# A worked example: maximum shift of a host atom, maximum gap near the Fermi level and outward shift of the neighbours in point defects in crystals that contain zinc

Each row of the table is one of 10 point defects in crystals that contain zinc, and the columns give the maximum shift of a host atom, maximum gap near the Fermi level and outward shift of the neighbours. These values were obtained by calculation with r2SCAN in the unnamed plane-wave code.

| crystal | crystal structure | defect | max. shift of a host atom (Å) | max. gap near the Fermi level (eV) | mean outward shift of neighbours (Å) |
|---|---|---|---|---|---|
| ZnHg2Te3 | Cm | Hg vacancy (site 4 of 4), cell of 23 atoms | 0.29 | 0.489 | -0.2 |
| Zn5Te3S2 | R3m | Zn-on-Te antisite (site 3 of 3), cell of 30 atoms | 0.79 | 0.794 | -0.2 |
| KLaZnH6 | P3m1 | K vacancy, cell of 53 atoms | 0.15 | 1.927 | 0.0 |
| MgZnTe2 | R3m | Te-on-Zn antisite (site 2 of 2), cell of 32 atoms | 0.37 | 0.719 | 0.3 |
| Zn2CdHg3Se3S3 | P31m | S-on-Se antisite, cell of 36 atoms | 0.09 | 0.541 | -0.1 |
| MgZn4O5 | I-4 | O vacancy (next to 4 Zn), cell of 39 atoms | 0.21 | 2.156 | -0.2 |
| ZnCd3Te2Se2 | P3m1 | Cd-on-Se antisite (next to 3 Cd and 1 Zn), cell of 32 atoms | 0.41 | 0.460 | 0.2 |
| MgZn4SeS4 | R3m | S vacancy (site 1 of 4), cell of 29 atoms | 0.56 | 1.960 | -0.3 |
| MgZnO2 | R3m | O vacancy (next to 3 Mg and 1 Zn), cell of 27 atoms | 0.30 | 2.349 | -0.1 |
| Zn3CdHg3Te7 | R3m | Zn-on-Hg antisite (site 2 of 3), cell of 42 atoms | 0.20 | 0.444 | -0.2 |

If you look for a link between outward shift of the neighbours and maximum gap near the Fermi level here, you will not find a clear one. Start by finding the ends of the range. The O vacancy in MgZnO2 has the largest maximum gap near the Fermi level in the table, 2.349 eV, and the Zn-on-Hg antisite in Zn3CdHg3Te7 has the smallest maximum gap near the Fermi level, 0.444 eV.